Covered here: 20 crystals that contain aluminium, each with its Young's modulus, Poisson's ratio, bulk modulus and transverse speed of sound as calculated by PBEsol in the unnamed plane-wave code.

```
crystal                Young's modulus (GPa)  Poisson's ratio  bulk modulus (GPa)  transverse speed of sound (km/s)
Sc3Al2InN6 (Cm)                       348.62           0.2315               216.4                               5.3
Ti3Al3Co2IrRu3 (Imm2)                 328.91           0.2578               226.4                               3.8
Al2SiO5 (Cmcm)                        310.15           0.2675               222.4                               5.8
AlGa5N6 (P31m)                        274.31           0.2606               190.9                               4.4
Al2Ru (Fddd)                          273.74           0.2459               179.5                               4.2
TaAl5Rh4 (P4/mmm)                     266.76           0.2772               199.5                               3.4
NbAlCo2 (P4/mmm)                      259.37           0.2940               209.8                               3.6
Al2CoW (P4/mmm)                       215.90           0.3187               198.5                               3.0
Al3NiPtIr (P4mm)                      200.92           0.3372               205.7                               2.6
Nb3AlRu2 (P4/mmm)                     197.13           0.3284               191.5                               2.9
AlGaIr2 (P4/mmm)                      184.88           0.3750               246.5                               2.1
Al3NiCuRu (Amm2)                      178.94           0.3055               153.4                               3.3
Ti2Al5Ru (P4/mmm)                     166.07           0.2840               128.2                               3.8
Sc4AlRu3 (Im-3m)                      159.16           0.3067               137.2                               3.1
Al2AsP (Pmn2_1)                       108.34           0.2724                79.3                               3.7
Al4Ga2Sb3P3 (Pm)                       92.40           0.2655                65.7                               3.0
AlGa3Sb4 (P-4m2)                       77.32           0.2548                52.6                               2.4
Al2GaAg3Se6 (C2)                       49.07           0.3670                61.5                               1.8
AlInP2 (P-6m2)                         45.10           0.3981                73.8                               2.1
KNaAlGaTe4 (I222)                      33.27           0.2588                23.0                               1.7
```

At 246.5 GPa, the bulk modulus of AlGaIr2 is the highest listed. KNaAlGaTe4 sits at the other end with 23.0 GPa. As a rule, though not always, the entries with a higher Young's modulus also show a higher bulk modulus.

For AlGa5N6 (Young's modulus 274.31 GPa, bulk modulus 190.9 GPa) and AlGaIr2 (Young's modulus 184.88 GPa, bulk modulus 246.5 GPa), the tendency fails: the higher Young's modulus belongs to AlGa5N6, yet its bulk modulus is lower. Also against the trend: Al2Ru has a higher Young's modulus than Al3NiPtIr (273.74 GPa vs. 200.92 GPa) but a lower bulk modulus (179.5 GPa vs. 205.7 GPa).

Not all of these crystals need be makeable, and calculations of this kind do not decide that. Some exist only on paper.